**Calculated work function and density of states near the Fermi level of films with (010) faces that contain aluminium**

We collect here the work function and density of states near the Fermi level of 13 films with (010) faces that contain aluminium. Each value was computed with r2SCAN using VASP 6.6.1. Before these calculations, all structures had been relaxed with PBEsol.

```
crystal,crystal structure,film,work function (eV),DOS within 0.2 eV of the Fermi level (states/eV per atom)
Al3Cu2Ir(010),Cmmm,18.8 Å,4.81,0.30
AlMo3(010),Immm,8.8 Å,4.81,0.78
Al4Cu5Ir(010),C2/m,8.0 Å,4.75,0.41
TiAl3NiPt(010),Amm2,7.8 Å,4.47,0.56
Al5CoNi(010),Cm,5.6 Å,4.42,0.57
AlSb(010),Cm,9.6 Å,4.38,0.19
Al2CoNi(010),Pmc2_1,14.8 Å,4.37,0.52
GaAlSb2(010),Cm,11.0 Å,4.34,0.35
TiAl2(010),Cmmm,6.0 Å,4.31,0.37
Al3Ni(010),C2/m,6.9 Å,4.26,0.45
AlCuAg(010),Imm2,7.9 Å,4.06,0.31
TaAl2Pt(010),Pmc2_1,5.7 Å,3.96,0.99
Al4RuMo(010),Cmmm,12.7 Å,3.86,0.59
```

No systematic trend links the density of states near the Fermi level to the work function in this set.